**Results for crystals that contain magnesium: longitudinal speed of sound, mean nearest-neighbour distance and bulk modulus**

Calculations with MACE-MPA-0 in MACE provide the longitudinal speed of sound, mean nearest-neighbour distance and bulk modulus of 14 crystals that contain magnesium, which are set out in the table below.

| crystal | longitudinal speed of sound (km/s) | mean nearest-neighbour distance (Å) | bulk modulus (GPa) |
|---|---|---|---|
| MgS (wurtzite) | 6.31 | 2.47 | 55 |
| MgZrS3 (Cm) | 3.85 | 2.50 | 19 |
| Ba2MgAs2 (Cmc2_1) | 3.58 | 2.96 | 33 |
| MgPb3S4 (Pm-3m) | 3.71 | 2.94 | 53 |
| Mg4InSb (R-3m) | 4.10 | 2.89 | 39 |
| MgZn2HgO4 (P3m1) | 4.44 | 2.03 | 103 |
| MgCo3C (Pm-3m) | 6.43 | 2.04 | 167 |
| MgCo5O6 (Cm) | 6.94 | 1.99 | 154 |
| MgZnCd2S4 (P3m1) | 4.52 | 2.45 | 55 |
| Mg2HgTe2Se (I-4m2) | 3.36 | 2.74 | 36 |
| CaMgSiCO6 (R3) | 6.56 | 1.60 | 77 |
| Mg5Al3 (Amm2) | 5.92 | 3.00 | 50 |
| MgCdO2 (R3m) | 5.34 | 2.05 | 96 |
| Mg2ZnHg3O6 (C2/m) | 3.98 | 2.04 | 89 |

Within this set, MgCo3C has the highest bulk modulus, at 167 GPa, whereas MgZrS3 has the lowest bulk modulus, at 19 GPa. The mean nearest-neighbour distance and the bulk modulus tend to run in opposite directions here: a larger mean nearest-neighbour distance usually goes together with a lower bulk modulus. An exception can be seen in Mg5Al3 compared with MgZrS3, since Mg5Al3 has a larger mean nearest-neighbour distance (3.00 Å as opposed to 2.50 Å) but a higher bulk modulus (50 GPa as opposed to 19 GPa). Likewise, MgCo3C has a larger mean nearest-neighbour distance than CaMgSiCO6, with 2.04 Å as opposed to 1.60 Å, but its bulk modulus is higher: 167 GPa for MgCo3C and 77 GPa for CaMgSiCO6. A close match in mean nearest-neighbour distance does not guarantee a similar bulk modulus: MgZn2HgO4 and MgCo3C, with 2.03 Å and 2.04 Å, have a bulk modulus of 103 GPa and 167 GPa respectively.